## Table of volume per atom and density for crystals of space group P4mm

Calculations with PET-OMat-S in UPET 0.3.1 gave the volume per atom and density of 8 crystals of space group P4mm. The table shows the results.

```
crystal     volume per atom (Å³)  density (g/cm³)
FeCoPt2                    13.62             15.4
TaCoNiSi                   12.75             10.6
MnFeNi3Pd3                 13.03              9.7
Fe2CoNi                    11.45              8.3
MnAl2Mo3                   14.64              7.5
GaAgTeSe                   23.51              6.8
SrZrO3                     14.63              5.1
RbNaICl                    39.49              2.8
```

The density and the volume per atom tend to move in opposite directions. A higher density usually goes with a smaller volume per atom. FeCoPt2 and Fe2CoNi go against this trend. FeCoPt2 has the higher density of the two, 15.4 g/cm³ against 8.3 g/cm³. Yet its volume per atom is larger: 13.62 Å³ against 11.45 Å³. Why is FeCoPt2 denser than Fe2CoNi despite its larger volume per atom? Its mean atomic mass is higher: 126.2 u against 57.3 u. That is the whole reason. Among these crystals, 3 contain cobalt. Their mean density is 11.4 g/cm³. For the rest it is 6.4 g/cm³. Of all crystals here, FeCoPt2 has the highest density, with 15.4 g/cm³. At the other end is RbNaICl, with 2.8 g/cm³.

These calculations do not show whether all of these crystals can be made. Some exist only on paper.